This table covers 10 crystals of four elements. Its columns give the bulk modulus, formation energy, volume per atom and density. The numbers come from SevenNet-0 calculations run in SevenNet 0.13.0.

| crystal | structure | bulk modulus (GPa) | formation energy (eV/atom) | volume per atom (Å³) | density (g/cm³) |
|---|---|---|---|---|---|
| Ta5CrSi3C3 | Cm | 213.54 | -0.4069 | 13.6 | 10.93 |
| Ta3NbCr2N6 | P3 | 228.95 | -0.7168 | 10.9 | 10.42 |
| Al4CoNiIr2 | Cmmm | 210.77 | -0.8035 | 12.8 | 9.89 |
| Li2IrReO6 | R3 | 131.11 | -1.5143 | 10.2 | 7.92 |
| YScIn2N4 | Cm | 156.50 | -0.8008 | 13.1 | 6.63 |
| TiHg4GeSe8 | C2 | 19.09 | -0.3877 | 28.9 | 6.38 |
| ZnGa4CdO8 | C2/m | 173.77 | -1.6437 | 11.3 | 6.13 |
| ScGeSbTe4 | Cccm | 40.48 | -0.4201 | 31.0 | 5.74 |
| ZnAgAsO4 | I-4 | 46.32 | -1.1062 | 15.6 | 4.75 |
| K2Na3CuSb2 | R3m | 16.14 | -0.3766 | 30.3 | 3.11 |

The bulk modulus and the density tend to move together. Where the bulk modulus is higher, the density is usually higher too. A few crystals may not follow this. The trend has exceptions, and ZnGa4CdO8 and Li2IrReO6 are one example. ZnGa4CdO8 has a higher bulk modulus than Li2IrReO6 (173.77 GPa versus 131.11 GPa). Still, the density of ZnGa4CdO8 is lower (6.13 g/cm³ versus 7.92 g/cm³).